### Calculated formation energy, volume per atom, band gap and density of crystals of space group Cm

Listed below are the formation energy, volume per atom, band gap and density of 8 crystals of space group Cm, as calculated with PBE in Quantum ESPRESSO.

| crystal | formation energy (eV/atom) | volume per atom (Å³) | band gap (eV) | density (g/cm³) |
|---|---|---|---|---|
| ScGaO3 | -2.5970 | 11.60 | 2.78 | 4.7 |
| Mg3ZnO4 | -2.3258 | 12.22 | 2.54 | 3.4 |
| Zn3TeSeS | -0.6291 | 24.15 | 0.97 | 5.0 |
| Y2ScGaN4 | -1.2436 | 12.99 | 0.84 | 5.6 |
| MgCd7Te5Se3 | -0.5681 | 33.47 | 0.58 | 5.2 |
| Ga4In2As3P3 | -0.3149 | 23.96 | 0.42 | 4.8 |
| In2Cd3GeO8 | -1.3051 | 14.09 | 0.34 | 6.5 |
| CdSiGe2S5 | -0.2778 | 20.78 | 0.21 | 4.0 |

A higher formation energy usually goes with a larger volume per atom in this table, with some exceptions. Against this tendency, CdSiGe2S5 has a higher formation energy than Zn3TeSeS (-0.2778 eV/atom against -0.6291 eV/atom) but a smaller volume per atom (20.78 Å³ against 24.15 Å³). A mean volume per atom of 12.64 Å³ is found for the 3 crystals that contain oxygen, and one of 23.07 Å³ for all others.